The values below are calculated, not measured. They give the band gaps of 9 crystals of 5 elements, from optB88-vdW runs in VASP 6.6.1. The crystal structures were relaxed beforehand with PBEsol. The mean atomic mass comes from the formula alone, not from the calculations.

| crystal | band gap (eV) | mean atomic mass (u) |
|---|---|---|
| ZrHfTiGeO8 (Pm) | 1.931 | 43.18 |
| NaSrHfBiO6 (F-43m) | 1.667 | 59.41 |
| SrZrSnPbO6 (P4/mmm) | 2.075 | 60.07 |
| SrHfSnPbO6 (P4/mmm) | 2.137 | 68.80 |
| BaLiAgGeSe4 (I-4) | 0.670 | 80.08 |
| Zn4In2CuAgSe8 (Amm2) | 0.324 | 80.90 |
| GaAg2BTe2Se2 (C2) | 0.772 | 88.68 |
| ZnCoCu4Pb2Se8 (Amm2) | 0.000 | 89.04 |
| Al3In5Sb6AsP (Pm) | 0.000 | 93.22 |

The table shows a trend. When the mean atomic mass is higher, the band gap is mostly smaller. ZrHfTiGeO8 and SrHfSnPbO6 are a counterexample. With 68.80 u against 43.18 u, SrHfSnPbO6 has the higher mean atomic mass. But its band gap is larger: 2.137 eV, against 1.931 eV for ZrHfTiGeO8. The band gap averages 1.953 eV over the 4 crystals that contain oxygen. Over the other crystals it averages 0.353 eV.